The values below are calculated, not measured. They give the volume per atom and density of 10 crystals of space group P6/mmm, from PBE runs in the unnamed plane-wave code. The mean atomic mass is not a calculated result. It follows from the formula.

\begin{tabular}{lrrr}
\hline
crystal & mean atomic mass (u) & volume per atom (Å³) & density (g/cm³) \\
\hline
GaN2 & 32.58 & 10.3 & 5.26 \\
RhRe & 144.56 & 17.6 & 13.61 \\
Mo2Sn & 103.54 & 18.1 & 9.53 \\
NaWF2 & 61.21 & 19.5 & 5.20 \\
Al5Cl2 & 29.40 & 20.3 & 2.40 \\
W2Cl3 & 94.81 & 26.4 & 5.96 \\
SiSe3 & 66.25 & 38.9 & 2.83 \\
K2H & 26.40 & 40.2 & 1.09 \\
Si4PI & 45.04 & 40.7 & 1.84 \\
Sn5H & 99.09 & 45.2 & 3.64 \\
\hline
\end{tabular}

The table shows a trend. When the volume per atom is larger, the density is mostly lower. GaN2 and Mo2Sn are a counterexample. With 18.1 Å³ against 10.3 Å³, Mo2Sn has the larger volume per atom. But its density is higher: 9.53 g/cm³, against 5.26 g/cm³ for GaN2. Mo2Sn has the larger volume per atom, yet it is denser than GaN2. The reason is its heavier atoms. Their mean mass is 103.54 u, against 32.58 u for GaN2. Density is mean atomic mass divided by volume per atom, so the heavier atoms more than make up for the extra room. Of all crystals here, Sn5H has the largest volume per atom. Its value is 45.2 Å³. The smallest volume per atom belongs to GaN2, with 10.3 Å³.